We calculate the formation energy, minimum direct gap and mean nearest-neighbour distance of 12 crystals of space group P3m1 with SCAN, using GPAW, and collect the results in the table below. Unlike the other columns, the mean atomic mass comes from the chemical formula, not from a calculation.

| crystal | formation energy (eV/atom) | minimum direct gap (eV) | mean nearest-neighbour distance (Å) | mean atomic mass (u) |
|---|---|---|---|---|
| Cd2TeSe | -0.57 | 0.565 | 2.692 | 108 |
| Al2SbAs | -0.37 | 0.737 | 2.517 | 63 |
| Zn2TeSe | -0.60 | 0.949 | 2.494 | 84 |
| CuAsS2 | -0.20 | 1.008 | 2.319 | 51 |
| InBN2 | 0.06 | 1.162 | 1.699 | 38 |
| GaBP2 | -0.17 | 1.321 | 2.085 | 36 |
| ScCuS2 | -1.53 | 1.786 | 2.341 | 43 |
| AlGa2AsP2 | -0.50 | 1.874 | 2.380 | 51 |
| Ca2Zn2SeS3 | -1.44 | 2.025 | 2.486 | 48 |
| Zn2Be2SeS3 | -1.00 | 2.793 | 2.195 | 40 |
| GaBN2 | -0.49 | 3.589 | 1.655 | 27 |
| AlBN2 | -1.10 | 5.641 | 1.639 | 16 |

As the mean atomic mass rises, the mean nearest-neighbour distance tends to rise too. CuAsS2 and Ca2Zn2SeS3 go against the tendency. The mean atomic mass of CuAsS2 is higher (51 u, compared with 48 u), and still its mean nearest-neighbour distance is smaller: 2.319 Å compared with 2.486 Å. These calculations do not tell us whether all of these crystals can be made. Some of them exist only on paper.